Gap between filled and empty levels and maximum atomic spin moment: calculated values for point defects in crystals that contain boron

For 6 point defects in crystals that contain boron, the gap between filled and empty levels and maximum atomic spin moment were calculated with PBEsol+D3(BJ) in GPAW. The results are listed in the table below. Before these calculations, the structures had been relaxed with a different method, r2SCAN.

| crystal | crystal structure | defect | gap between filled and empty levels (eV) | max. spin moment of an atom (μB) |
|---|---|---|---|---|
| RbMgBO3 | P6_3/mmc | Si-doped, cell of 36 atoms | 1.16 | 0.24 |
| BN | – | Ge-doped, sheet, cell of 32 atoms | 0.54 | 0.19 |
| AlBN2 | P3m1 | N vacancy (next to 1 B), cell of 35 atoms | 0.49 | 0.10 |
| BPS4 | I-4 | Ge-doped, cell of 30 atoms | 0.10 | 0.14 |
| Al2BP3 | P3m1 | B vacancy, cell of 23 atoms | 0.08 | 0.17 |
| BP | zinc blende | B-on-P antisite, cell of 54 atoms | 0.00 | 0.00 |

Si-doped RbMgBO3 has the largest gap between filled and empty levels in the table (1.16 eV). The smallest gap between filled and empty levels is found for the B-on-P antisite in BP (0.00 eV). As a rule, a larger gap between filled and empty levels goes with a larger maximum atomic spin moment, though not in every case. The N vacancy in AlBN2 and the B vacancy in Al2BP3 run against this tendency. Although the gap between filled and empty levels of the N vacancy in AlBN2 is larger, 0.49 eV as against 0.08 eV, its maximum atomic spin moment (0.10 μB) is smaller than that of the B vacancy in Al2BP3 (0.17 μB). The mean gap between filled and empty levels is 0.06 eV for the 3 crystals that contain phosphorus and 0.73 eV for all others.